**Calculated ionisation energy, band gap and surface energy relative to the bulk and H2 for films that contain silicon**

This entry collects ionisation energy, band gap and surface energy relative to the bulk and H2 of 8 films that contain silicon, each obtained with r2SCAN in GPAW.

```
crystal        crystal structure              film  ionisation energy (eV)  band gap (eV)  surface energy against bulk and H2 (J/m²)
SiGe(10-10)               P6_3mc  13.6 Å, H-capped                   4.487            0.8                                        0.2
SiGe5(010)                  Imm2   6.1 Å, H-capped                   4.839            1.7                                        0.4
GeSiC2(100)                P-4m2   4.7 Å, H-capped                   5.075            3.1                                       −0.2
Si2Ge3Sn(100)              I-4m2   4.1 Å, H-capped                   4.786            1.7                                        0.3
SiGe2(100)                  C2/m   5.9 Å, H-capped                   4.716            1.8                                        0.3
SiSn(010)                   Imm2  11.1 Å, H-capped                   4.712            0.9                                        0.2
SiGe4(100)                  C2/m   5.7 Å, H-capped                   5.124            2.0                                        0.5
SiC(10-10)              wurtzite   8.0 Å, H-capped                   5.159            3.4                                        0.0
```

The ionisation energy of SiC(10-10), 5.159 eV, is the highest ionisation energy listed, while that of SiGe(10-10), 4.487 eV, is the lowest ionisation energy. The band gap tends to follow the ionisation energy: a higher ionisation energy usually comes with a larger band gap. Compare SiGe5(010) with SiGe2(100): the ionisation energy is 4.839 eV against 4.716 eV, while the band gap is 1.7 eV against 1.8 eV, so the band gap of SiGe5(010) is smaller despite its higher ionisation energy.